For each of 11 sheets that contain selenium, the table gives the band gap and electron affinity as calculated with r2SCAN+D3(BJ) in GPAW.

| crystal | form | band gap (eV) | electron affinity (eV) |
|---|---|---|---|
| Hf2TeSe2S | single layer | 0.4 | 4.8 |
| GaSe | turned 180°, Se over a hollow | 2.1 | 3.7 |
| Bi2Sb2Te5Se | 2 layers | 0.6 | 4.5 |
| In6Se5S | single layer | 2.1 | 4.2 |
| In2Se3 | single layer | 0.8 | 5.7 |
| Al2SeS | parallel, Se over Al | 2.0 | 3.9 |
| ZrPtSn2Se8 | 2 layers | 0.7 | 5.4 |
| WSe2 | 2 layers | 1.5 | 3.7 |
| Bi2TeSe2 | 2 layers | 1.1 | 4.7 |
| Pt2SnSe4S2 | 2 layers | 1.5 | 4.6 |
| Hf2TiSe6 | single layer | 0.4 | 5.3 |

Averaged over the 3 crystals that contain tellurium, the band gap is 0.7 eV. For the others the mean is 1.4 eV. The electron affinities and band gaps broadly run in opposite directions: crystals with a larger electron affinity mostly show a smaller band gap. One departure from the tendency involves In2Se3 and Hf2TeSe2S. Although In2Se3 has the larger electron affinity of the two, at 5.7 eV against 4.8 eV, its band gap of 0.8 eV is larger than the 0.4 eV of Hf2TeSe2S.